### Calculated bulk modulus and lattice parameter a: crystals of space group Cmm2 that contain tin

Each row holds one of 7 crystals of space group Cmm2 that contain tin. The columns give bulk modulus and lattice parameter a. The values come from calculations with PBEsol in the unnamed code.

```
crystal     bulk modulus (GPa)  a (Å)
Ba3Ti2SnO9              142.34  5.662
SiGe2SnO8               232.48  6.243
SiGeSn2O8               217.37  6.406
HfSiGeSnO8              231.84  6.414
Si5Sn2C                  86.97  7.592
Si5GeSn2                 72.83  8.073
Si5Sn2Pb                 63.57  8.213
```

Of the crystals in the table, Si5Sn2Pb has the largest lattice parameter a, at 8.213 Å. The smallest lattice parameter a belongs to Ba3Ti2SnO9, at 5.662 Å. Crystals with a larger lattice parameter a mostly have a lower bulk modulus. The rule has exceptions. Compare HfSiGeSnO8 with Ba3Ti2SnO9. The lattice parameter a of HfSiGeSnO8 is larger: 6.414 Å against 5.662 Å. The bulk modulus of HfSiGeSnO8 is higher: 231.84 GPa against 142.34 GPa. In the table, 4 crystals contain oxygen. Their mean lattice parameter a is 6.181 Å, against 7.959 Å for the rest. Whether these crystals can all be made is not shown by such calculations. Some are purely hypothetical.